Manganese-doped crystals: gap between filled and empty levels and maximum atomic spin moment

I calculated the gap between filled and empty levels and maximum atomic spin moment for 12 manganese-doped crystals with PBE, using CP2K, and list the results below. Before these calculations, I relaxed all structures with PBEsol.

```
crystal,crystal structure,defect,gap between filled and empty levels (eV),max. spin moment of an atom (μB)
BiFeO3,R3c,"Mn-doped, cell of 30 atoms",0.143,3.89
SiGe5,C222_1,"Mn-doped, cell of 24 atoms",0.000,3.81
OsAs2,Pnnm,"Mn-doped, +0.5% biaxial strain in the (010) plane, cell of 24 atoms",0.000,1.48
Cd5Te4Se,R3m,"Mn-doped, cell of 30 atoms",0.501,4.76
Si6Ge5Sn,P3m1,"Mn-doped, cell of 36 atoms",0.016,3.60
ZnCdSeS,Pmm2,"Mn-doped, +0.75% biaxial strain in the (100) plane, cell of 32 atoms",0.819,4.64
CdZnS2,P3m1,"Mn-doped, cell of 32 atoms",1.156,4.64
RbCuO,I4/mmm,"Mn-doped, cell of 36 atoms",0.687,3.94
MgZn4CdO6,Pmm2,"Mn-doped, cell of 24 atoms",0.000,4.59
Al2Ga3InN6,P3m1,"Mn-doped, cell of 36 atoms",0.273,3.76
GaN,wurtzite,"Mn-doped, cell of 36 atoms",0.000,3.76
SiGe7,Cmm2,"Mn-doped, −1% biaxial strain in the (110) plane, cell of 32 atoms",0.000,3.71
```

Although the maximum atomic spin moment of Mn-doped ZnCdSeS (4.64 μB) is close to that of Mn-doped MgZn4CdO6 (4.59 μB), their values of gap between filled and empty levels, 0.819 eV and 0.000 eV, are well separated. As a rule, a larger maximum atomic spin moment goes with a larger gap between filled and empty levels in this table, with some exceptions. Mn-doped MgZn4CdO6 goes against this. Its maximum atomic spin moment is larger than that of Mn-doped Al2Ga3InN6 (4.59 μB against 3.76 μB), yet its gap between filled and empty levels is smaller (0.000 eV against 0.273 eV). Taking only the 4 crystals that contain cadmium, the mean gap between filled and empty levels is 0.619 eV, compared with 0.140 eV for all other entries.